# Computed values of minimum direct gaps for crystals that contain chlorine

GPAW 26.7.0 calculations with PBE provided the minimum direct gaps of the 13 crystals that contain chlorine in the table. Before these calculations, the structures had been relaxed with PBEsol. Unlike the other columns, the mean atomic mass is obtained directly from the formula and not from the calculations.

```
crystal	minimum direct gap (eV)	mean atomic mass (u)
CsAuCl3 (I4/mmm)	0.585	87.2
SrSnPCl (R3m)	1.333	68.2
LiAg2BrCl2 (P3m1)	1.817	62.2
TiZnCl6 (R-3)	1.987	40.7
Zn2NCl (Pna2_1)	2.177	45.1
Ba2CuClO2 (R-3m)	2.346	67.6
KInBrCl (P4mm)	2.838	67.3
Cs2ScTlCl6 (Fm-3m)	3.289	72.8
BaBiClO2 (Cmcm)	3.314	82.8
Ba2MgI2Cl4 (I4/mmm)	3.710	77.2
BaGaBCl2O3 (P6_3/m)	4.397	42.1
CsCl (rock salt)	5.074	84.2
NaClO4 (Cmcm)	6.009	20.4
```

Of the crystals listed, NaClO4 has the largest minimum direct gap (6.009 eV) and CsAuCl3 the smallest (0.585 eV). For these crystals, the minimum direct gap and the mean atomic mass appear unrelated.